## Table of work function and density of states near the Fermi level for films with (10-10) faces

Below are the work function and density of states near the Fermi level of 12 films with (10-10) faces. These were computed, not measured. We used PBE as run in SIESTA. The geometries came from an earlier relaxation with PBEsol.

| crystal | crystal structure | film | work function (eV) | DOS within 0.2 eV of the Fermi level (states/eV per atom) |
|---|---|---|---|---|
| CoSe(10-10) | NiAs type | 9.2 Å | 4.700 | 0.95 |
| Cu(10-10) | hcp | 13.1 Å | 4.660 | 0.33 |
| CoPd(10-10) | R-3m | 3.8 Å | 4.483 | 1.37 |
| VBe2(10-10) | P6_3/mmc | 3.8 Å | 4.268 | 0.79 |
| FeNi(10-10) | R-3m | 4.3 Å | 4.229 | 1.09 |
| CoCu3Sn4(10-10) | P-3m1 | 3.5 Å | 4.196 | 0.57 |
| AlCo(10-10) | R-3m | 4.6 Å | 4.044 | 0.72 |
| TiS(10-10) | NiAs type | 5.6 Å | 3.695 | 0.61 |
| LiTlGe(10-10) | P6_3mc | 3.9 Å | 3.618 | 0.54 |
| ZrRuAs(10-10) | P-62m | 5.7 Å | 3.280 | 0.74 |
| LiMg2(10-10) | P-3m1 | 8.2 Å | 2.974 | 0.41 |
| V2C(10-10) | CdI2 type | 5.0 Å | 2.849 | 1.27 |

Knowing the work function did not help to predict the density of states near the Fermi level here. The two were not clearly related. The mean work function was 4.356 eV for the 4 crystals that contain cobalt. It was 3.697 eV for all other crystals.